Consider the following 11 crystals that contain phosphorus. Their elastic constant C44, elastic constant C13 and Young's modulus were calculated using tblite 0.8.0 at the GFN1-xTB level, and the results are given in the table.

\begin{tabular}{lrrrr}
\hline
crystal & structure & C44 (GPa) & C13 (GPa) & Young's modulus (GPa) \\
\hline
AlIn5As2P4 & P3m1 & 16.59 & 41.3 & 58.8 \\
GaIn4As2P3 & R3m & 19.30 & 43.9 & 57.6 \\
In4SbP3 & I-42m & 23.01 & 54.6 & 50.2 \\
Al3As2P & P6\_3mc & 24.91 & 36.2 & 80.9 \\
Al3In4P7 & R3m & 25.43 & 44.3 & 74.6 \\
GaIn2P3 & P3m1 & 26.44 & 45.6 & 77.8 \\
Al2Ga5As5P2 & R3m & 27.73 & 32.7 & 81.0 \\
Al4AsP3 & R3m & 30.89 & 37.1 & 91.0 \\
Al5AsP4 & R3m & 31.32 & 37.0 & 92.0 \\
AlGa2AsP2 & I-4m2 & 44.56 & 48.8 & 89.7 \\
B5SbAs2P2 & I-4m2 & 134.87 & 89.2 & 281.0 \\
\hline
\end{tabular}

As a general tendency, where the elastic constant C44 is higher, the Young's modulus is higher too. This does not hold for every pair. Although the elastic constant C44 of In4SbP3 (23.01 GPa) is higher than that of AlIn5As2P4 (16.59 GPa), the Young's modulus of In4SbP3 is lower: 50.2 GPa against 58.8 GPa. No crystal in the table exceeds the Young's modulus of B5SbAs2P2, which is 281.0 GPa, and none falls below that of In4SbP3, which is 50.2 GPa. Splitting the table, the mean Young's modulus is 63.8 GPa for the 5 crystals that contain indium and 119.3 GPa for the remaining ones.